Band gap and electron affinity of films that contain sulfur

For 12 films that contain sulfur, the band gap and electron affinity were calculated at the PBE level using Quantum ESPRESSO 7.5. The results are collected in the following table.

```
crystal         crystal structure                     film  band gap (eV)  electron affinity (eV)
SnS2(001)                   Fd-3m                    7.9 Å            0.9                     5.1
Cd5HgS6(010)                   Cm                   12.6 Å            1.2                     4.7
AgGaS2(110)                 I-42d                    8.2 Å            1.6                     4.4
CuAgS(010)                   Cmcm                   10.3 Å            0.5                     4.3
In2CS(11-20)                  R3m                    3.8 Å            1.0                     4.2
Zn2SeS(11-20)                 R3m                    4.0 Å            2.6                     3.4
Mg5Te2S3(100)               I-4m2                    6.4 Å            1.9                     3.3
PbS(110)                rock salt                    4.3 Å            1.8                     3.0
NaSbSeS(11-20)                R3m                    8.1 Å            1.5                     3.0
SrS(001)                        –  12 Å, Sr at the surface            2.6                     2.0
Sr2SO(11-20)                 R-3m                    4.0 Å            2.3                     1.9
Ba2SO(11-20)                 P3m1                    4.6 Å            2.1                     1.7
```

The electron affinity and the band gap tend to run in opposite directions: where the electron affinity is larger, the band gap is usually smaller. An exception: Zn2SeS(11-20) has a larger electron affinity than PbS(110) (3.4 eV and 3.0 eV), but the band gap of Zn2SeS(11-20), 2.6 eV, is larger than that of PbS(110), 1.8 eV.